# Results of a calculation of band gap, layer spacing and mean nearest-neighbour distance for sheets that contain selenium

In a series of VASP 6.6.1 calculations with HSE06+D3, the band gap, layer spacing and mean nearest-neighbour distance were determined for 14 sheets that contain selenium, and the table summarizes the outcome.

```
crystal,form,band gap (eV),layer spacing (Å),mean nearest-neighbour distance (Å)
Mg2Al2Se5,2 layers,2.2,16.064,2.451
Sb2Te2Se,2 layers,0.7,10.164,2.903
In2TeSe,2 layers,1.5,9.091,2.739
AlIn2Se3,2 layers,2.4,8.547,2.492
MgPSe3,2 layers,3.1,6.919,2.295
Mo4Se7S,2 layers,1.8,6.554,2.464
Al2Se5,2 layers,2.3,6.539,2.404
HfSe2,4 layers,1.1,6.526,2.661
Ga2Se5,2 layers,2.2,6.394,2.416
Mo2SeS3,3 layers,1.3,6.346,2.401
Hf2TiSe4S2,2 layers,0.9,6.237,2.546
AsSe2,2 layers,2.3,5.322,2.363
BiSe2,2 layers,1.6,5.099,2.557
SbSe2,4 layers,1.3,5.091,2.498
```

The mean nearest-neighbour distance spans a range from 2.295 Å for MgPSe3 up to 2.903 Å for Sb2Te2Se. On the whole, the mean nearest-neighbour distance is smaller where the band gap is larger, even if not every pair of crystals follows this pattern.

One pair that departs from this trend is AlIn2Se3 and Mo2SeS3. Although the band gap of AlIn2Se3 is larger (2.4 eV compared with 1.3 eV), its mean nearest-neighbour distance of 2.492 Å is larger than the 2.401 Å found for Mo2SeS3. Another exception is found when In2TeSe is compared with Hf2TiSe4S2. With 1.5 eV against 0.9 eV, In2TeSe has the larger band gap of the two, yet its mean nearest-neighbour distance is larger, namely 2.739 Å as opposed to 2.546 Å for Hf2TiSe4S2.